## Crystals of space group I-42m: band gap, density and volume per atom

This table gives calculated band gap, density and volume per atom for 14 crystals of space group I-42m. The calculations used PBE and were run in the unnamed plane-wave code. Unlike the other columns, the mean atomic mass needs no calculation. The formula gives it.

| crystal | band gap (eV) | density (g/cm³) | volume per atom (Å³) | mean atomic mass (u) |
|---|---|---|---|---|
| C | 0.5 | 3.20 | 6.23 | 12.0 |
| Mg3ZnS4 | 3.0 | 2.48 | 22.35 | 33.3 |
| Zn4S3O | 1.3 | 4.34 | 17.88 | 46.7 |
| Zr2PdSi4Ge | 0.0 | 5.93 | 16.60 | 59.2 |
| Zn3BeSe4 | 1.8 | 4.96 | 21.83 | 65.1 |
| BaCdCl4 | 3.7 | 3.36 | 32.24 | 65.3 |
| Zn4Se3S | 1.3 | 4.86 | 22.66 | 66.3 |
| GaIn3P4 | 0.6 | 4.48 | 24.92 | 67.3 |
| Al3GaSb4 | 0.7 | 4.39 | 30.12 | 79.7 |
| PbO2 | 0.0 | 8.06 | 16.42 | 79.7 |
| Cd3HgSe4 | 0.1 | 5.91 | 29.96 | 106.7 |
| AlIn3Sb4 | 0.0 | 5.13 | 34.75 | 107.3 |
| CdSnBi2Te4 | 0.0 | 7.86 | 30.61 | 144.9 |
| Rb2Tl4HgSn | 0.0 | 7.22 | 37.60 | 163.5 |

On the whole, the mean atomic mass and the volume per atom rise together, though not in every case. The tendency does not hold for PbO2 and Mg3ZnS4. With 79.7 u, PbO2 has a higher mean atomic mass than Mg3ZnS4 (33.3 u), while its volume per atom, 16.42 Å³, is smaller than that of Mg3ZnS4 (22.35 Å³).

Crystals that contain cadmium (3 of them) average 30.94 Å³ in volume per atom, against 22.85 Å³ for the remainder. The range of volume per atom runs from 6.23 Å³ for C up to 37.60 Å³ for Rb2Tl4HgSn.